### Table of electron affinity, ionisation energy and band gap for films that contain antimony

The table lists electron affinity, ionisation energy and band gap for 8 films that contain antimony. All values were calculated with AM05 in SIESTA. Before these calculations, all crystal structures had been relaxed with PBEsol.

```
crystal            crystal structure    film  electron affinity (eV)  ionisation energy (eV)  band gap (eV)
SrZn2Sb2(11-20)                P-3m1   9.0 Å                     2.6                     3.5           0.92
In5BiSb4(100)                   Imm2   7.0 Å                     4.2                     4.3           0.18
GaIn2Sb3(11-20)                 P3m1   9.0 Å                     3.7                     4.4           0.78
In3SbP2(010)                    Imm2  12.9 Å                     3.8                     4.5           0.62
GaInSbAs(11-20)                 P3m1   8.6 Å                     3.6                     4.7           1.10
In6SbAs3P2(10-10)               P31m  12.9 Å                     3.8                     4.8           0.99
GaInSb2(11-20)                  P3m1   4.4 Å                     3.5                     4.9           1.39
AlSb(10-10)                 wurtzite   3.8 Å                     3.1                     5.0           1.93
```

In5BiSb4(100) has the largest electron affinity in the table, 4.2 eV. SrZn2Sb2(11-20) has the smallest electron affinity, 2.6 eV. Crystals with a larger electron affinity mostly have a smaller band gap. An exception is GaInSbAs(11-20). It has a larger electron affinity than SrZn2Sb2(11-20) (3.6 eV and 2.6 eV), yet a larger band gap (1.10 eV and 0.92 eV).